**Crystals that contain iridium: calculated density and mean nearest-neighbour distance**

For 12 crystals that contain iridium we collect here the density and mean nearest-neighbour distance, obtained from calculations with LDA in ABINIT.

| crystal | structure | density (g/cm³) | mean nearest-neighbour distance (Å) |
|---|---|---|---|
| TaNbIr6 | Fm-3m | 20.63 | 2.73 |
| Y4CuIr3 | Im-3m | 10.88 | 2.91 |
| LiGa2Ir | Heusler | 10.64 | 2.58 |
| AgIr3 | P4/mmm | 19.79 | 2.66 |
| V3Ir | Pm-3n | 11.10 | 2.41 |
| IrRu | P4/mmm | 18.09 | 2.67 |
| TaIr3 | Cu3Au type | 21.93 | 2.73 |
| Al2Ir | P4/mmm | 8.28 | 2.52 |
| Nb3Ir | Pm-3n | 11.93 | 2.62 |
| Ti3Ir | Pm-3n | 9.43 | 2.53 |
| BaIr2P2 | I4/mmm | 10.16 | 2.54 |
| InIrP | half-Heusler | 10.43 | 2.60 |

Crystals with a larger mean nearest-neighbour distance mostly show a higher density too, even if a few do not follow this pattern. One exception is Y4CuIr3: its mean nearest-neighbour distance of 2.91 Å is larger than that of AgIr3 (2.66 Å), but its density, 10.88 g/cm³, is lower than the 19.79 g/cm³ of AgIr3.

LDA usually gives volumes slightly smaller than measured ones, and therefore densities that are slightly too high.